**Calculated c-axis products of resistivity and mean free path of crystals of space group I4/mmm**

The c-axis products of resistivity and mean free path shown below were computed for 15 crystals of space group I4/mmm using PBE in VASP 6.6.1. The mean atomic mass simply reflects the formula of each crystal and is not a calculated result.

```
crystal	mean atomic mass (u)	c-axis product of resistivity and mean free path (×10⁻¹⁶ Ω m²)
MnAu2	149.63	13.00
Ag2Pt	136.94	13.37
LuOs2Si2	122.32	9.55
LaOs2Si2	115.11	9.71
In	114.82	7.87
YOs2Si2	105.11	9.12
LaRu2Ge2	97.26	9.94
SrRu2As2	87.92	21.98
ScAg2	86.90	16.13
YPd2Si2	71.58	7.64
Ti2Pd	67.38	13.71
LaRh2B2C	63.06	19.65
NiCu3	62.33	7.71
Al3Mo2	54.57	15.42
Sc2BC2	24.95	10.33
```

There is no evident connection here between the mean atomic mass and the c-axis product of resistivity and mean free path. Of all entries, SrRu2As2 shows the largest c-axis product of resistivity and mean free path and YPd2Si2 the smallest. The 4 crystals that contain silicon have a mean c-axis product of resistivity and mean free path of 9.01 ×10⁻¹⁶ Ω m², compared with 13.56 ×10⁻¹⁶ Ω m² for the rest.